Calculated density and lattice parameter a for crystals of space group P3_121

I ran PBE calculations in SIESTA 5.4.2 for 8 crystals of space group P3_121, and the table collects the resulting density and lattice parameter a. No calculation lies behind the mean atomic mass. The formula fixes it.

```
crystal	density (g/cm³)	mean atomic mass (u)	a (Å)
HgSe	9.773	140	4.0655
HgS	9.185	116	3.9010
Ga2O3	4.435	37	5.2685
GeO2	4.127	35	5.0156
Al2O3	2.720	20	5.0931
SiO2	2.646	20	4.9117
B2O3	2.485	14	4.3762
TiO2	2.197	27	5.7485
```

HgSe has the highest density here (9.773 g/cm³), while TiO2 sits at the other end with 2.197 g/cm³. I see a general tendency for the density to be higher when the mean atomic mass is higher. It is a tendency, not a law.

The rule does not hold for TiO2 compared with Al2O3. Its mean atomic mass is higher (27 u versus 20 u), but its density is lower (2.197 g/cm³ versus 2.720 g/cm³). Although the atoms of TiO2 are heavier than those of Al2O3, it ends up less dense. Each atom in TiO2 occupies 20.12 Å³, while in Al2O3 it occupies 12.45 Å³, and with density defined as mean atomic mass over volume per atom, this difference in volume decides the matter. Consider B2O3 2.485 g/cm³, Al2O3 2.720 g/cm³, Ga2O3 4.435 g/cm³. Each step swaps one element for the next one down its group, and each step brings a rise in density.